This section turns to 6 crystals that contain carbon, whose mean nearest-neighbour distance and density were computed with GFN1-xTB as implemented in tblite and are listed in the table that follows. It should be kept in mind that the mean atomic mass is determined by the formula and is not an outcome of the calculations.

```
crystal             mean nearest-neighbour distance (Å)  density (g/cm³)  mean atomic mass (u)
Si8GeSnC10 (R3m)                                 1.9372            3.850                  26.8
HfSi7C8 (P3m1)                                   1.9491            4.111                  29.4
TaNb2Si9C12 (P31m)                               1.9401            4.428                  31.8
V2CN (R-3m)                                      2.0364            6.228                  32.0
Si2Ge2PbC5 (R3m)                                 1.9698            6.100                  46.9
Si5Sn2C (P-42m)                                  2.2134            3.929                  48.7
```

Within this set, Si5Sn2C has the largest mean nearest-neighbour distance, at 2.2134 Å, whereas Si8GeSnC10 has the smallest mean nearest-neighbour distance, at 1.9372 Å. The mean atomic mass and the mean nearest-neighbour distance broadly move together in this set, so that crystals with a higher mean atomic mass mostly show a larger mean nearest-neighbour distance as well. The comparison between TaNb2Si9C12 and HfSi7C8 does not fit this picture. The mean atomic mass of TaNb2Si9C12 is 31.8 u, higher than the 29.4 u of HfSi7C8, but the mean nearest-neighbour distance of TaNb2Si9C12 is smaller, at 1.9401 Å compared with 1.9491 Å.